Calculations with PET-OMat-S in UPET were carried out for 11 crystals of three elements. The resulting maximum zone-centre phonon frequency without LO shift and bulk modulus are summarized in the table.

```
crystal    structure  max. phonon at Γ, no LO shift (cm⁻¹)  bulk modulus (GPa)
CuAuSn2        P-6m2                                   220                71.3
Mn2PdIr       P4/mmm                                   254               137.9
V2Co3Cu3        C2/m                                   278               184.6
Al3Cu3Ru4         Cm                                   348               173.2
Al3Ga2As5        R3m                                   371                63.7
Al2NiCu         P2/m                                   387               131.3
Si4GeSn         P3m1                                   472                68.6
Ti3InN4        Pm-3m                                   621               231.1
Zr3CN2      P6_3/mmc                                   664               225.5
Si6Sn5C           Cm                                   775                37.6
Si3SnC4         Amm2                                   817               178.2
```

For the crystals considered here, bulk modulus and maximum zone-centre phonon frequency without LO shift vary largely independently of each other. Values of the bulk modulus range from 37.6 GPa for Si6Sn5C to 231.1 GPa for Ti3InN4. When the table is divided into the 4 crystals that contain tin and the others, mean bulk moduli of 88.9 GPa and 163.9 GPa are found, respectively.